For 12 point defects in crystals that contain titanium, the change in volume per atom, density of states near the Fermi level and substitution energy given below were calculated with r2SCAN using the unnamed plane-wave code.

```
crystal	crystal structure	defect	change in volume (%)	DOS within 0.4 eV of the Fermi level (states/eV per atom)	substitution energy (eV)
TiTaCN	R3m	Bi-doped, cell of 28 atoms	3.733	0.30	7.56
Ti2Pd	I4/mmm	Hf-doped, cell of 27 atoms	1.248	0.69	0.10
TiSi2	Fddd	Mg-doped, cell of 36 atoms	1.151	0.36	3.10
ZrTi3Si4	Pm	Mg-doped, cell of 32 atoms	1.068	0.40	2.37
HfTi7N4	Amm2	C-doped, cell of 24 atoms	0.756	0.47	1.85
TiN	I4/mmm	F-doped, +0.75% biaxial strain in the (001) plane, cell of 32 atoms	0.734	0.40	-0.46
Zr2HfTi2N5	Cm	C-doped, cell of 30 atoms	0.492	0.36	1.60
TiPd3	P6_3/mmc	Nb-doped, cell of 48 atoms	0.333	0.50	1.06
Ti5Ga4	P6_3/mcm	Ge-doped, cell of 36 atoms	0.054	0.95	-0.65
TiSi	Cmmm	W-doped, cell of 32 atoms	0.034	0.56	1.40
Ti2In5	P4/mbm	Nb-doped, cell of 28 atoms	0.034	0.58	0.23
TiAlCu2	Heusler	Ge-doped, cell of 32 atoms	-0.009	0.44	0.91
```

Comparing any two crystals, the one with the higher density of states near the Fermi level usually has the lower substitution energy. For W-doped TiSi and F-doped TiN, the density of states near the Fermi level is 0.56 states/eV per atom and 0.40 states/eV per atom, and the substitution energy is 1.40 eV and -0.46 eV. Here the crystal with the higher density of states near the Fermi level has the higher substitution energy, against the tendency.

Averaged over the 4 crystals that contain nitrogen, the density of states near the Fermi level is 0.38 states/eV per atom. For the remaining crystals the mean is 0.56 states/eV per atom. Ge-doped Ti5Ga4 has the highest density of states near the Fermi level in the table, 0.95 states/eV per atom, and Bi-doped TiTaCN the lowest, 0.30 states/eV per atom. Defect energies are given for neutral defects, with atoms exchanged with the pure elements.